## Computed values of ionisation energy, electron affinity and minimum direct gap, films that contain zinc

This table holds the calculated ionisation energy, electron affinity and minimum direct gap of 16 films that contain zinc. The calculations were done in VASP at the SCAN level. For the geometry, we used structures that had already been relaxed with PBEsol.

```
crystal             crystal structure                     film  ionisation energy (eV)  electron affinity (eV)  minimum direct gap (eV)
ZnCd2SeS2(010)                   Imm2                   18.2 Å                    5.98                     4.2                      1.7
Zn3Hg2SeS4(010)                  Imm2                    7.9 Å                    5.50                     4.3                      1.2
Zn5Te2S3(110)                       –  10 Å, Te at the surface                    4.71                     3.2                      1.7
Na2Zn2S3(010)                  P2_1/c                   10.6 Å                    5.21                     2.3                      2.9
Zn2Cd3Se2S3(11-20)                R3m                    6.1 Å                    6.04                     3.8                      2.2
ZnTe(110)                 zinc blende                    6.4 Å                    5.35                     3.7                      2.1
Mg4ZnO5(100)                     C2/m                   17.2 Å                    4.42                     3.9                      0.5
MgZn2Te3(11-20)                  P3m1                    8.7 Å                    5.62                     3.2                      2.4
Zn2Te3O8(001)                    C2/c                    5.8 Å                    6.12                     2.4                      3.7
Zn4CdSe5(11-20)                   R3m                    6.1 Å                    5.91                     3.7                      2.2
Mg2ZnO3(10-10)                  P-3m1                   10.4 Å                    4.04                     3.7                      0.3
ZnBeO2(110)                     I-42d                    9.0 Å                    6.63                     3.4                      3.4
Zn2Cd2TeS3(11-20)                   –   8 Å, Te at the surface                    6.08                     3.5                      2.6
ZnSe(110)                 zinc blende                   10.0 Å                    5.92                     3.6                      2.3
MgZnO2(100)                    Pmn2_1                    9.8 Å                    5.98                     3.4                      2.6
CdZnS2(11-20)                       –    8 Å, S at the surface                    6.41                     3.8                      2.6
```

Looking at the minimum direct gap column, the values range from 0.3 eV for Mg2ZnO3(10-10) up to 3.7 eV for Zn2Te3O8(001). Crystals with a larger minimum direct gap mostly have a higher ionisation energy as well. This does not hold for Na2Zn2S3(010) and ZnCd2SeS2(010). The minimum direct gap of Na2Zn2S3(010) is larger (2.9 eV against 1.7 eV), but its ionisation energy of 5.21 eV is lower than the 5.98 eV of ZnCd2SeS2(010). The 4 crystals that contain magnesium have a mean minimum direct gap of 1.4 eV, while the others average 2.4 eV.